## Table of maximum atomic spin moment and gap between filled and empty levels for point defects in crystals that contain oxygen

The table below lists the maximum atomic spin moment and gap between filled and empty levels of 10 point defects in crystals that contain oxygen, calculated with TASK in VASP 6.6.1. All structures used here had first been relaxed with HSE06.

```
crystal   crystal structure                        defect  max. spin moment of an atom (μB)  gap between filled and empty levels (eV)
SiO2                   C2/c                      8.33% Br                              0.34                                     3.414
Sc2Ge2O7               C2/m     P-doped, cell of 33 atoms                              0.40                                     1.521
Sr2GeO4                Ama2    La-doped, cell of 28 atoms                              0.24                                     1.520
Zr3GeO8               I-42m     P-doped, cell of 24 atoms                              0.36                                     1.077
Bi2SiO5              Cmc2_1    Sb-doped, cell of 32 atoms                              0.23                                     0.979
KPH2O4                 Fdd2    Si-doped, cell of 32 atoms                              0.42                                     0.727
LiTaO3                  R3c    Sc-doped, cell of 70 atoms                              0.51                                     0.569
Ti3Pb2O8               C2/m    Sb-doped, cell of 26 atoms                              0.72                                     0.502
HfSiO4             I4_1/amd    Rh-doped, cell of 48 atoms                              0.66                                     0.492
CdSiSnO5               C2/c  Cd vacancy, cell of 47 atoms                              0.79                                     0.381
```

The gap between filled and empty levels ranges from 0.381 eV for the Cd vacancy in CdSiSnO5 to 3.414 eV for SiO2 with 8.33% Br. As a rule, though with some exceptions, the crystals with the larger maximum atomic spin moments have the smaller gaps between filled and empty levels. Not every pair follows the pattern. For P-doped Sc2Ge2O7 and Sb-doped Bi2SiO5, the maximum atomic spin moments are 0.40 μB and 0.23 μB, so P-doped Sc2Ge2O7 has the larger maximum atomic spin moment, yet the gaps between filled and empty levels are 1.521 eV and 0.979 eV, and the gap between filled and empty levels of P-doped Sc2Ge2O7 is the larger one.